# Computed entropy at 298 K, bulk modulus, Grüneisen parameter and formation energy in a set of crystals that contain molybdenum

This table holds calculated entropy at 298 K, bulk modulus, Grüneisen parameter and formation energy for 8 crystals that contain molybdenum. The method was r2SCAN, and the program VASP 6.6.1.

```
crystal,entropy at 298 K (J/(K·mol of atoms)),bulk modulus (GPa),Grüneisen parameter at 300 K,formation energy (eV/atom)
NbMo (Cmmm),29.5,225.18,1.65,-0.0855
AlMo (Cmmm),25.6,191.22,1.74,-0.1618
V3Mo (Fm-3m),28.4,213.40,1.61,-0.0679
VMo3 (Fm-3m),26.4,257.29,1.55,-0.1056
MoP (Pnma),23.2,202.07,1.70,-0.6024
VMo (Cmmm),26.5,234.39,1.57,-0.1050
TiMo (Cmmm),30.7,183.99,1.72,-0.0709
TaMo (Cmmm),32.6,236.62,1.65,-0.0998
```

Of all entries, VMo3 has the highest bulk modulus (257.29 GPa) and TiMo the lowest (183.99 GPa). As a tendency, the crystals whose bulk modulus is higher show a smaller Grüneisen parameter. Against the tendency, TaMo shows a higher bulk modulus than V3Mo (236.62 GPa against 213.40 GPa) together with a larger Grüneisen parameter (1.65 against 1.61). The series VMo 234.39 GPa, NbMo 225.18 GPa, TaMo 236.62 GPa replaces one element by the next heavier member of its group each time. The bulk modulus does not change in one direction along it.